Here we look at 13 crystals that contain silicon. Their elastic constant C11, Poisson's ratio and elastic constant C44 were calculated with PET-MAD-S 1.6, using UPET 0.3.1, and are given in the table.

| crystal | C11 (GPa) | Poisson's ratio | C44 (GPa) |
|---|---|---|---|
| RuSi (CsCl type) | 436.5 | 0.262 | 113.39 |
| Si6SnC7 (R3m) | 419.9 | 0.190 | 127.99 |
| W2SiB (P-6m2) | 366.4 | 0.257 | 211.40 |
| TaSiC2 (P-4m2) | 365.6 | 0.319 | 81.47 |
| SiC (zinc blende) | 355.7 | 0.171 | 227.36 |
| ZrHfSiN (R3m) | 261.0 | 0.277 | 88.30 |
| YFe2Si2 (I4/mmm) | 249.7 | 0.266 | 74.94 |
| Si6SnPb (R3m) | 125.9 | 0.270 | 33.15 |
| YSi2 (P6/mmm) | 118.0 | 0.340 | 42.79 |
| SiGeSn6 (P-4m2) | 78.6 | 0.293 | 28.85 |
| Si5Sn (R32) | 75.8 | 0.393 | 20.86 |
| ZnSiBi2 (R3m) | 75.0 | 0.298 | 19.11 |
| SiSn2Pb (P3m1) | 67.8 | 0.319 | 15.55 |

Of all the crystals in the table, Si5Sn has the highest Poisson's ratio (0.393) and SiC the lowest (0.171). Crystals with a higher Poisson's ratio mostly have a lower elastic constant C44. This does not hold for TaSiC2 and Si6SnPb, though: the Poisson's ratio of TaSiC2 is higher (0.319 compared with 0.270), yet its elastic constant C44 is higher than that of Si6SnPb (81.47 GPa compared with 33.15 GPa). The 3 crystals that contain carbon have a mean Poisson's ratio of 0.227, compared with 0.297 for the others.